The following table presents calculated values of the band gaps for 14 crystals of space group P3m1. The calculations were performed in VASP with HSE06. The crystal structures used in these calculations had previously been relaxed with PBEsol. The column for the mean atomic mass is derived from the formula of each crystal rather than from the calculations.

| crystal | band gap (eV) | mean atomic mass (u) |
|---|---|---|
| GaInSbP | 0.66 | 84 |
| Cd5HgSe3S3 | 1.16 | 91 |
| MnHgTeSe | 0.00 | 116 |
| YAl2InN4 | 2.43 | 39 |
| CsRbTiF6 | 7.14 | 42 |
| BeHgS2 | 1.82 | 68 |
| CaMg2BiAs | 1.20 | 75 |
| ZnCd2Te3 | 1.64 | 112 |
| Li2BrCl | 6.39 | 32 |
| Zr2TiPb3O9 | 4.10 | 66 |
| HgPbSeS | 1.16 | 130 |
| CdS | 2.20 | 72 |
| Al2Sb2AsP3 | 0.00 | 58 |
| Ga6As5P | 1.58 | 69 |

Averaged over the 3 crystals that contain phosphorus, the band gap is 0.75 eV. For the others, the mean is 2.66 eV. A tendency can be observed for the band gap to be smaller in crystals whose mean atomic mass is higher, though not without exceptions. Compared with Al2Sb2AsP3, ZnCd2Te3 has the higher mean atomic mass (112 u against 58 u) and nevertheless the larger band gap (1.64 eV against 0.00 eV), contrary to the tendency.